# A computational survey of minimum direct gaps in crystals of space group P3m1 that contain sulfur

The minimum direct gaps of 6 crystals of space group P3m1 that contain sulfur were determined by PBE calculations in PySCF 2.15.1 and are presented below. The crystal structures were relaxed beforehand with PBE+D3(BJ). The mean atomic mass requires no calculation and is obtained from the chemical formula.

```json
[
  {"crystal": "HfGeSn3Se5S5", "minimum direct gap (eV)": 0.48, "mean atomic mass (u)": 77.49},
  {"crystal": "Mo4Te2Se3S3", "minimum direct gap (eV)": 0.59, "mean atomic mass (u)": 81.01},
  {"crystal": "W2Mo2Se5S3", "minimum direct gap (eV)": 0.94, "mean atomic mass (u)": 87.55},
  {"crystal": "HfSnSe3S", "minimum direct gap (eV)": 0.97, "mean atomic mass (u)": 94.36},
  {"crystal": "WMoSe3S", "minimum direct gap (eV)": 1.51, "mean atomic mass (u)": 91.46},
  {"crystal": "HfSeS", "minimum direct gap (eV)": 1.65, "mean atomic mass (u)": 96.51}
]
```

Among the crystals considered, HfSeS has the largest minimum direct gap (1.65 eV), while HfGeSn3Se5S5 has the smallest (0.48 eV). The mean atomic mass generally follows the minimum direct gap, being higher in crystals whose minimum direct gap is larger. A counterexample is given by WMoSe3S and HfSnSe3S. With a minimum direct gap of 1.51 eV, WMoSe3S exceeds HfSnSe3S (0.97 eV) in this respect, but its mean atomic mass, 91.46 u, is lower than the 94.36 u found for HfSnSe3S.